## The density, density of states near the Fermi level and band gap of crystals of space group Fm-3m

The table below lists the density, density of states near the Fermi level and band gap of 9 crystals of space group Fm-3m, which we calculate with rev-vdW-DF2 in CP2K.

| crystal | density (g/cm³) | DOS within 0.2 eV of the Fermi level (states/eV per atom) | band gap (eV) |
|---|---|---|---|
| Ta3Ru | 16.067 | 0.61 | 0.00 |
| Na2TlWF6 | 4.405 | 1.46 | 0.00 |
| Ta3Nb | 14.657 | 1.40 | 0.00 |
| Rb2TlWF6 | 5.421 | 1.59 | 0.00 |
| Li3Y | 1.942 | 1.15 | 0.00 |
| YAl3 | 3.479 | 0.59 | 0.00 |
| Y6ZnGaC2 | 5.023 | 1.17 | 0.00 |
| YCd3 | 7.733 | 0.34 | 0.00 |
| K2TlWF6 | 4.710 | 1.55 | 0.00 |

We find no clear connection between the density of states near the Fermi level and the density of these crystals.